**Crystals that contain fluorine, calculated band gaps**

We calculated band gaps for 14 crystals that contain fluorine with r2SCAN+rVV10, using VASP. The table gives the results. The underlying structures come from a prior relaxation with PBE+D3(BJ). The mean atomic mass is not a calculated result but follows from the formula.

```
crystal	band gap (eV)	mean atomic mass (u)
GeF4 (I4/mmm)	4.54	29.7
AgF2 (Pbca)	0.00	48.6
BiF5 (I4/m)	2.35	50.7
AgF2 (P2_1/c)	0.00	48.6
AsF5 (I4/m)	4.36	28.3
Ca2SnPbF8 (P4mm)	3.72	46.5
MgF2 (rutile)	7.75	20.8
NbF5 (I4/m)	4.86	31.3
MgF2 (R-3m)	7.48	20.8
NbSbAs2F2 (P-6m2)	0.00	67.1
SnBiF (P3m1)	0.00	115.6
SnF4 (I4/mmm)	3.89	38.9
YF3 (Immm)	7.78	36.5
PbF4 (I4/mmm)	2.46	56.6
```

The band gap and the mean atomic mass largely run against each other: a larger band gap usually comes with a lower mean atomic mass. The trend does not hold for YF3 and AsF5. With 7.78 eV against 4.36 eV, the band gap of YF3 is larger, while its mean atomic mass, 36.5 u against 28.3 u, is higher. Down the group, the band gap declines steadily: GeF4 4.54 eV, SnF4 3.89 eV, PbF4 2.46 eV.